### Computed change in volume per atom, substitution energy and distance to the site's neighbours for point defects in crystals that contain magnesium

We ran SevenNet-0 in SevenNet 0.13.0 on 15 point defects in crystals that contain magnesium. What came out is the change in volume per atom, substitution energy and distance to the site's neighbours you see in the table.

```json
[
  {"crystal": "Mg3ZnO4", "crystal structure": "P2/m", "defect": "Ga-doped, cell of 32 atoms", "change in volume (%)": 1.48, "substitution energy (eV)": 1.2, "mean distance to neighbours (Å)": 2.13},
  {"crystal": "MgRh2O4", "crystal structure": "spinel", "defect": "In-doped, cell of 56 atoms", "change in volume (%)": 0.92, "substitution energy (eV)": 2.5, "mean distance to neighbours (Å)": 2.13},
  {"crystal": "MgO", "crystal structure": "rock salt", "defect": "Li-doped, cell of 32 atoms", "change in volume (%)": 0.05, "substitution energy (eV)": 2.5, "mean distance to neighbours (Å)": 2.18},
  {"crystal": "MgSnN2", "crystal structure": "P-6m2", "defect": "O-doped, cell of 32 atoms", "change in volume (%)": 0.17, "substitution energy (eV)": -3.3, "mean distance to neighbours (Å)": 2.23},
  {"crystal": "Mg4Zn3O7", "crystal structure": "C2/m", "defect": "Cl-doped, cell of 42 atoms", "change in volume (%)": 3.83, "substitution energy (eV)": 4.1, "mean distance to neighbours (Å)": 2.38},
  {"crystal": "Mg2ZnCdS4", "crystal structure": "I-42m", "defect": "Mn-doped, +1.2% biaxial strain in the (001) plane, cell of 32 atoms", "change in volume (%)": 0.34, "substitution energy (eV)": 0.4, "mean distance to neighbours (Å)": 2.43},
  {"crystal": "Mg7ZnO8", "crystal structure": "P2/m", "defect": "As-doped, cell of 32 atoms", "change in volume (%)": 9.55, "substitution energy (eV)": 10.1, "mean distance to neighbours (Å)": 2.46},
  {"crystal": "MgBe8CdCu2", "crystal structure": "P-4m2", "defect": "Pd-doped, cell of 48 atoms", "change in volume (%)": 0.66, "substitution energy (eV)": -1.2, "mean distance to neighbours (Å)": 2.65},
  {"crystal": "Mg4ZnHgSe2S4", "crystal structure": "Cm", "defect": "Bi-doped, cell of 24 atoms", "change in volume (%)": 4.33, "substitution energy (eV)": 2.5, "mean distance to neighbours (Å)": 2.76},
  {"crystal": "KMgH3", "crystal structure": "cubic perovskite", "defect": "Ba-doped, cell of 40 atoms", "change in volume (%)": 0.18, "substitution energy (eV)": -1.1, "mean distance to neighbours (Å)": 2.77},
  {"crystal": "MgIn3Pt2", "crystal structure": "R3m", "defect": "Pd-doped, cell of 24 atoms", "change in volume (%)": -0.05, "substitution energy (eV)": 0.3, "mean distance to neighbours (Å)": 2.79},
  {"crystal": "MgRuSn4", "crystal structure": "I4/mcm", "defect": "Fe-doped, cell of 24 atoms", "change in volume (%)": -0.32, "substitution energy (eV)": 1.0, "mean distance to neighbours (Å)": 2.84},
  {"crystal": "MgCu2", "crystal structure": "R-3m", "defect": "Au-doped, −1.5% biaxial strain in the (111) plane, cell of 24 atoms", "change in volume (%)": -0.50, "substitution energy (eV)": -0.2, "mean distance to neighbours (Å)": 2.90},
  {"crystal": "LiMg7", "crystal structure": "P-6m2", "defect": "Cu-doped, +0.5% biaxial strain in the (0001) plane, cell of 24 atoms", "change in volume (%)": -2.49, "substitution energy (eV)": 0.2, "mean distance to neighbours (Å)": 3.07},
  {"crystal": "Mg", "crystal structure": "hcp", "defect": "Ag-doped, cell of 36 atoms", "change in volume (%)": -1.49, "substitution energy (eV)": -0.3, "mean distance to neighbours (Å)": 3.12}
]
```

- Which crystal has the largest change in volume per atom? That's As-doped Mg7ZnO8, at 9.55 %. The smallest belongs to Cu-doped LiMg7, at -2.49 %.
- Put the distance to the site's neighbours next to the change in volume per atom. Mostly, when one goes up, the other goes down.
- But look at Bi-doped Mg4ZnHgSe2S4 and Li-doped MgO. Bi-doped Mg4ZnHgSe2S4 has the larger distance to the site's neighbours, 2.76 Å against 2.18 Å. Yet its change in volume per atom is larger: 4.33 % against 0.05 %.

We treat neutral defects only. Atoms are exchanged with the pure elements when we compute the energies.